Films that contain oxygen, calculated electron affinity and band gap

This table holds calculated values of the electron affinity and band gap for 10 films that contain oxygen. All calculations used rVV10 and were run in VASP 6.6.1. All structures were first relaxed with PBEsol and then used as they were.

| crystal | crystal structure | film | electron affinity (eV) | band gap (eV) |
|---|---|---|---|---|
| Mg2CdO3(010) | Immm | 8.9 Å | 3.40 | 1.785 |
| TaPO5(100) | – | 10 Å, O at the surface | 5.13 | 2.485 |
| Li2O(311) | – | 14 Å, Li at the surface | 1.87 | 2.522 |
| Ba2HfO4(001) | I4/mmm | 20.0 Å | 1.42 | 2.561 |
| Ga2O3(0001) | R-3c | 6.7 Å | 4.29 | 3.060 |
| Al2O3(11-20) | R3m | 9.1 Å | 3.63 | 3.219 |
| YNbO4(001) | P2/c | 10.5 Å | 3.73 | 3.602 |
| LiTaO3(11-20) | R3c | 5.1 Å | 2.64 | 3.818 |
| SiO2(110) | rutile | 11.9 Å | 4.21 | 3.869 |
| HfO2(100) | Pca2_1 | 5.2 Å | 3.58 | 3.965 |

The band gap does not follow the electron affinity in any clear way in this set. The electron affinity ranges from 1.42 eV for Ba2HfO4(001) to 5.13 eV for TaPO5(100).